Here we summarize PBEsol calculations in Quantum ESPRESSO of the band gaps for 6 crystals of three elements. Only the mean atomic mass is not a calculated result. It is obtained from the chemical formula. Keep in mind that PBEsol usually gives band gaps below the measured ones.

| crystal | structure | mean atomic mass (u) | band gap (eV) |
|---|---|---|---|
| KTaO3 | cubic perovskite | 53.61 | 2.19 |
| BiClO | P4/nmm | 86.81 | 2.51 |
| BaTiO3 | R3m | 46.64 | 2.44 |
| ZrSiO4 | I4_1/amd | 30.55 | 4.71 |
| LiTaO3 | R3c | 47.18 | 3.84 |
| KMgF3 | cubic perovskite | 24.08 | 7.17 |

In this table, KMgF3 has the largest band gap, at 7.17 eV, and KTaO3 the smallest, at 2.19 eV. The band gap and the mean atomic mass tend to move in opposite directions, so a larger band gap usually comes with a lower mean atomic mass. The trend does not hold for BiClO and KTaO3. With 2.51 eV against 2.19 eV, BiClO has the larger band gap, and still its mean atomic mass, at 86.81 u, is higher than that of KTaO3, at 53.61 u.